Distance to the site's neighbours and change in volume per atom of point defects in crystals that contain silicon: calculated values

The table lists the calculated distance to the site's neighbours and change in volume per atom of 6 point defects in crystals that contain silicon. All values were obtained with PBEsol in VASP 6.6.1.

| crystal | crystal structure | defect | mean distance to neighbours (Å) | change in volume (%) |
|---|---|---|---|---|
| HfPdSi | Pnma | 12.5% As | 2.68 | 0.592 |
| WSi2 | I4/mmm | 10% Ga | 2.64 | 1.128 |
| NiSi | P2_13 | 12.5% Cu | 2.46 | 1.880 |
| Si3Ge | P-4m2 | P-doped, cell of 32 atoms | 2.33 | -1.184 |
| TiSiC2 | P3m1 | 25% V, +2% biaxial strain in the (0001) plane | 1.94 | -0.550 |
| SiO2 | C2/c | 12.5% N | 1.68 | 3.494 |

HfPdSi with 12.5% As shows the largest distance to the site's neighbours in the table, 2.68 Å. The smallest distance to the site's neighbours, 1.68 Å, belongs to SiO2 with 12.5% N. No consistent trend connects the change in volume per atom with the distance to the site's neighbours here.